Calculated surface energy and mean nearest-neighbour distance of films that contain hafnium

UPET calculations with PET-OMat-S supplied the surface energy and mean nearest-neighbour distance of the 17 films that contain hafnium tabulated below.

\begin{tabular}{lrrrr}
\hline
crystal & crystal structure & film & surface energy (J/m²) & mean nearest-neighbour distance (Å) \\
\hline
BaHfBiSb(11-20) & R3m & 6.6 Å & 0.53 & 3.03 \\
HfTaNbC3(110) & I4mm & 6.7 Å & 1.36 & 2.20 \\
Hf3CN2(10-10) & P-3m1 & 5.5 Å & 2.54 & 2.08 \\
HfTiB2(100) & Pmn2\_1 & 7.8 Å & 2.81 & 2.06 \\
Hf2NiRu(110) & P4/mmm & 9.1 Å & 1.65 & 2.63 \\
HfOs2(10-10) & P6\_3/mmc & 13.5 Å & 2.60 & 2.67 \\
BaHfS3(11-20) & P3m1 & 6.7 Å & -0.06 & 2.53 \\
HfTiSi2(110) & Pmc2\_1 & 9.0 Å & 1.98 & 2.51 \\
ScHfCu2(110) & P4/mmm & 11.3 Å & 1.38 & 2.68 \\
Hf2TiCN2(001) & I4/mmm & 6.9 Å & 0.79 & 2.19 \\
HfNi2Sb(10-10) & P6\_3/mmc & 3.7 Å & 2.10 & 2.45 \\
HfSnS4(110) & Imma & 10.3 Å & 0.34 & 2.46 \\
ZrHfN2(001) & I4\_1/amd & 9.1 Å & 1.15 & 2.21 \\
HfTiSi4(010) & Amm2 & 5.4 Å & 1.91 & 2.51 \\
Zr2HfAl3Ni3(010) & Amm2 & 5.9 Å & 1.95 & 2.53 \\
Hf3As2S3(10-10) & P-62m & 12.4 Å & 1.22 & 2.49 \\
HfPtSi2(010) & Pmn2\_1 & 17.1 Å & 1.61 & 2.55 \\
\hline
\end{tabular}

In this set the surface energy is highest for HfTiB2(100) (2.81 J/m²) and lowest for BaHfS3(11-20) (-0.06 J/m²). Sorting the table by mean nearest-neighbour distance does not bring the surface energies into any clear order.